## Single layers, calculated electron affinity, minimum direct gap and ionisation energy

Set: 15 single layers. Quantities: electron affinity, minimum direct gap and ionisation energy. Source: PBEsol calculations in CP2K 2026.2. The crystal structures were relaxed beforehand with PBE+D3(BJ).

```
crystal,electron affinity (eV),minimum direct gap (eV),ionisation energy (eV)
MoS2,4.2,1.810,5.989
HfS2,5.3,2.071,6.509
HfSnS4,6.4,0.931,6.681
ZrPtTe2Se2,4.4,0.662,4.552
ZrHfSe4,5.2,0.355,5.497
WMo2S6,4.1,1.836,5.948
PtSe2,4.3,1.539,5.614
W2MoS6,3.8,1.875,5.721
PtS2,4.4,1.910,6.179
Hf2TiS6,5.7,0.553,6.292
WMoSe4,3.7,1.529,5.185
ZrHfS4,5.6,1.069,6.626
PtSnS4,5.0,1.763,6.247
TiBrN,5.8,0.556,6.371
TaVO5,6.7,2.173,8.622
```

In this set, the ionisation energy does not follow the minimum direct gap. The minimum direct gap is largest for TaVO5 and smallest for ZrHfSe4. The two values are 2.173 eV and 0.355 eV. Mean minimum direct gap: 0.695 eV for the 3 crystals that contain zirconium, 1.546 eV for the others.